**Computed volume per atom and band gap for a set of crystals of space group R3m**

The volume per atom and band gap given below for 9 crystals of space group R3m were obtained from r2SCAN calculations performed with the unnamed code. The calculations say nothing about whether all of these crystals can be made. Some of them have so far been described only on paper.

```
crystal,volume per atom (Å³),band gap (eV)
AlGaPN,15.33,0.0
GaInSb2,32.03,0.0
Hf6NbC4N3,12.00,0.0
Ge11Sn3,25.42,0.0
Ga5As2P3,21.22,1.6
Be2Pb2As3P,23.03,0.0
AlB3As2P2,14.67,0.0
Al4GeC2,14.34,0.0
HfC,15.75,0.9
```

Within this set, the band gap shows no systematic dependence on the volume per atom.